## Lattice parameter a and density of crystals of space group Cmcm that contain copper from calculation

The lattice parameter a and density in this table belong to 9 crystals of space group Cmcm that contain copper and result from calculations with LDA in SIESTA 5.4.2. The mean atomic mass is not a result of the calculations. It follows directly from the formula.

```
crystal     a (Å)  mean atomic mass (u)  density (g/cm³)
CuBiSCl2   3.9761                  75.1            6.163
Al3NiCuIr  4.2812                  65.9            8.613
CuAgO      4.6177                  62.5            8.292
Al3NiCuRh  4.2267                  51.0            6.738
Al3NiCuRu  4.1916                  50.7            6.715
Al3CoNiCu  4.1001                  43.7            6.157
Al2Cu      3.7369                  39.2            4.715
CuO2       2.9199                  31.8            6.046
LiCuO      3.3409                  28.8            4.017
```

CuAgO has the largest lattice parameter a in the table, 4.6177 Å, and CuO2 has the smallest, 2.9199 Å. Sort the table by density, and the lattice parameter a mostly increases along with it.

The tendency breaks for CuBiSCl2 and Al3CoNiCu. With 6.163 g/cm³ against 6.157 g/cm³, the density of CuBiSCl2 is higher, yet its lattice parameter a (3.9761 Å) is smaller than that of Al3CoNiCu (4.1001 Å). A similar density does not guarantee a similar lattice parameter a: Al3CoNiCu and CuO2 have 6.157 g/cm³ and 6.046 g/cm³, but 4.1001 Å and 2.9199 Å. The mean lattice parameter a is 4.1999 Å for the 4 crystals that contain nickel and 3.7183 Å for the rest. The densities here are likely slightly too high, since LDA usually gives volumes slightly below experiment.